**Change in volume per atom and maximum atomic spin moment of copper-doped crystals: calculated values**

For 15 copper-doped crystals, the change in volume per atom and maximum atomic spin moment given here were obtained from calculations with PBEsol, performed in the unnamed plane-wave code.

```
crystal     crystal structure                      defect  change in volume (%)  max. spin moment of an atom (μB)
AlFe                CsCl type  Cu-doped, cell of 32 atoms                   0.6                             1.434
LaAlO3                   R-3c  Cu-doped, cell of 70 atoms                   0.5                             0.952
Fe2B                   I4/mcm  Cu-doped, cell of 24 atoms                   0.5                             1.804
FeSb3                    Im-3  Cu-doped, cell of 32 atoms                   0.4                             0.874
SiC                      P3m1  Cu-doped, cell of 70 atoms                   0.4                             0.547
FeCo3Ni3Pt              P-4m2  Cu-doped, cell of 32 atoms                   0.2                             2.677
MnCo7                    R-3m  Cu-doped, cell of 32 atoms                   0.2                             2.732
MgGeO3                    R-3  Cu-doped, cell of 40 atoms                   0.0                             0.628
Mg2ZnO3                 P-3m1  Cu-doped, cell of 48 atoms                   0.0                             0.568
TiZnO3                    R3c  Cu-doped, cell of 40 atoms                  −0.1                             0.591
MgTa2O6              P4_2/mnm  Cu-doped, cell of 36 atoms                  −0.1                             0.625
TiO2                 I4_1/amd  Cu-doped, cell of 54 atoms                  −0.2                             0.412
ZnSiN2                  I-42d  Cu-doped, cell of 40 atoms                  −0.2                             0.458
Mg2InSbN4              Pmn2_1  Cu-doped, cell of 32 atoms                  −0.6                             0.461
CdO                 rock salt  Cu-doped, cell of 32 atoms                  −1.0                             0.472
```

Crystals with a larger change in volume per atom generally have a larger maximum atomic spin moment as well, although the relation is not strict. Cu-doped LaAlO3 and Cu-doped MnCo7 do not follow the tendency. The change in volume per atom is 0.5 % for Cu-doped LaAlO3 and 0.2 % for Cu-doped MnCo7, so larger for Cu-doped LaAlO3, while the maximum atomic spin moment of Cu-doped LaAlO3 (0.952 μB) is smaller than that of Cu-doped MnCo7 (2.732 μB).